Calculations with LDA, performed in Quantum ESPRESSO 7.5, provide the mean nearest-neighbour distance and net spin moment per atom of the 8 films that contain manganese gathered in the following table.

<table>
<tr><th>crystal</th><th>crystal structure</th><th>film</th><th>mean nearest-neighbour distance (Å)</th><th>net moment per atom (μB)</th></tr>
<tr><td>MnS(110)</td><td>rock salt</td><td>6.8 Å</td><td>2.2995</td><td>1.686</td></tr>
<tr><td>MnBi(11-20)</td><td>NiAs type</td><td>4.1 Å</td><td>2.6628</td><td>1.494</td></tr>
<tr><td>MnCoSi(010)</td><td>Pnma</td><td>5.3 Å</td><td>2.2690</td><td>1.176</td></tr>
<tr><td>MnGa(110)</td><td>P4/mmm</td><td>11.3 Å</td><td>2.5338</td><td>1.167</td></tr>
<tr><td>MnCo2Si(110)</td><td>Heusler</td><td>7.8 Å</td><td>2.3233</td><td>1.034</td></tr>
<tr><td>TiMnCo2(110)</td><td>Heusler</td><td>6.0 Å</td><td>2.3791</td><td>0.948</td></tr>
<tr><td>MnGe(001)</td><td>P2_13</td><td>9.2 Å</td><td>2.3649</td><td>0.790</td></tr>
<tr><td>MnW3(0001)</td><td>R-3m</td><td>5.3 Å</td><td>2.4380</td><td>0.183</td></tr>
</table>

For these crystals, the net spin moment per atom and the mean nearest-neighbour distance appear to vary independently of one another.